**On the density of states near the Fermi level and work function of films with (100) faces**

Using SIESTA with WC, the density of states near the Fermi level and work function were computed for 13 films with (100) faces. The table below summarises the results. Relaxation of the crystal structures had been carried out beforehand with PBE.

```
crystal        crystal structure    film  DOS within 0.2 eV of the Fermi level (states/eV per atom)  work function (eV)
NbGa3(100)                I4/mmm   3.8 Å                                                        0.8               3.825
Nb2AsP(100)                 Imm2   6.8 Å                                                        0.7               4.357
LaPd2As2(100)             I4/mmm   4.3 Å                                                        0.5               4.585
SrPd2As2(100)             P4/nmm   4.5 Å                                                        0.7               3.790
FeCoB2(100)               Pmn2_1   6.0 Å                                                        0.7               4.939
NbMo2(100)                  Fmmm   6.4 Å                                                        1.4               3.281
TiNi4W(100)                 C2/m   7.8 Å                                                        1.1               4.352
LaRh2As2(100)             P4/nmm   6.5 Å                                                        0.7               3.830
Pt2Si(100)                I4/mmm   7.9 Å                                                        0.5               5.220
ZrGa3(100)                I4/mmm  10.0 Å                                                        0.4               3.897
TiMo5(100)                  P2/m   5.5 Å                                                        1.2               3.418
TaNbN2(100)                 Imm2   7.4 Å                                                        0.5               3.902
Pt2SiGe(100)                Pmma   7.5 Å                                                        0.3               5.015
```

A smaller work function was usually found in the crystals whose density of states near the Fermi level was higher. Compared with ZrGa3(100), FeCoB2(100) had a higher density of states near the Fermi level, 0.7 states/eV per atom against 0.4 states/eV per atom, and yet a larger work function, 4.939 eV against 3.897 eV, contrary to the tendency.

Another such case was found for TiNi4W(100) and SrPd2As2(100). Of the two, TiNi4W(100) had the higher density of states near the Fermi level, at 1.1 states/eV per atom compared with 0.7 states/eV per atom for SrPd2As2(100), but its work function was larger, at 4.352 eV against 3.790 eV. The density of states near the Fermi level ranged from 0.3 states/eV per atom for Pt2SiGe(100) to 1.4 states/eV per atom for NbMo2(100).